**Crystals of four elements, computed volume per atom, bulk modulus and longitudinal speed of sound**

Calculated values of volume per atom, bulk modulus and longitudinal speed of sound for 13 crystals of four elements follow. Method: rigid-ion Morse. Program: LAMMPS 22 Jul 2025. The mean atomic mass requires no calculation beyond the formula.

| crystal | structure | volume per atom (Å³) | bulk modulus (GPa) | mean atomic mass (u) | longitudinal speed of sound (km/s) |
|---|---|---|---|---|---|
| Li4Si3GeO10 | P1 | 11.939 | 73.49 | 19.1 | 6.88 |
| BaSr2Ge3O9 | P4/mmm | 11.485 | 195.99 | 45.0 | 7.17 |
| Ti2SiSnO8 | Pmmm | 10.317 | 241.76 | 30.9 | 8.85 |
| Mg4SiSnO8 | F-43m | 10.769 | 149.39 | 26.6 | 7.43 |
| SiGe2SnO8 | Imm2 | 9.744 | 262.59 | 35.0 | 7.81 |
| Mg4ScAlO7 | P6_3/mmc | 11.356 | 152.51 | 21.6 | 8.29 |
| Sr2SiGeO6 | P4/mmm | 10.831 | 207.51 | 37.2 | 7.71 |
| MgTiSnO5 | Cmc2_1 | 12.287 | 156.90 | 33.9 | 7.48 |
| BaZrTi2O7 | Imma | 12.633 | 162.05 | 39.7 | 7.35 |
| Zr2TiSiO8 | C2/m | 11.052 | 265.72 | 32.2 | 9.40 |
| SiGe2SnO8 | P2 | 9.823 | 203.35 | 35.0 | 7.59 |
| ZrTiGe4O12 | C2 | 13.519 | 111.48 | 34.5 | 6.71 |
| TiCo2SnO6 | R3 | 11.037 | 147.98 | 38.0 | 6.42 |

For Zr2TiSiO8 the longitudinal speed of sound is 9.40 km/s, the highest longitudinal speed of sound listed. For TiCo2SnO6 it is 6.42 km/s, the lowest longitudinal speed of sound listed. A higher bulk modulus mostly goes with a higher longitudinal speed of sound in this table. BaSr2Ge3O9 has a higher bulk modulus than Mg4ScAlO7 (195.99 GPa against 152.51 GPa). Its longitudinal speed of sound is nevertheless lower: 7.17 km/s against 8.29 km/s. SiGe2SnO8 (Imm2) and Zr2TiSiO8 have nearly the same bulk modulus (262.59 GPa and 265.72 GPa) but clearly different longitudinal speed of sound (7.81 km/s and 9.40 km/s). These calculations do not show whether all of these crystals can be made. Some exist only on paper.